Tabulated volume per atom and minimum direct gap for crystals of space group P4/mmm

In the table that follows, 14 crystals of space group P4/mmm are listed together with their volume per atom and minimum direct gap, as calculated with r2SCAN in the unnamed plane-wave code. It should be kept in mind that these calculations say nothing about whether all of the crystals can be made. Some of them exist only on paper.

| crystal | volume per atom (Å³) | minimum direct gap (eV) |
|---|---|---|
| Mg3ZnO4 | 9.4 | 4.40 |
| Ba3ZrHf2O9 | 14.7 | 4.04 |
| ZrHfO4 | 10.9 | 3.89 |
| Sr2ZrSnO6 | 13.8 | 3.78 |
| Ba4Zr3SnO12 | 14.7 | 3.71 |
| MgHfAl2O6 | 9.4 | 3.68 |
| Ba2NaTa3O10 | 15.2 | 2.93 |
| Hf3SnO8 | 10.8 | 2.39 |
| BaYSe2F | 27.2 | 2.23 |
| Ce3ZrO8 | 12.8 | 2.22 |
| Ba2InPO6 | 13.2 | 1.91 |
| CsNaNb2O6 | 13.1 | 1.89 |
| Ba2ScTaO6 | 14.0 | 1.66 |
| Ba2AlSbO6 | 12.9 | 1.51 |

For these crystals, knowledge of the minimum direct gap gives no clear indication of the volume per atom.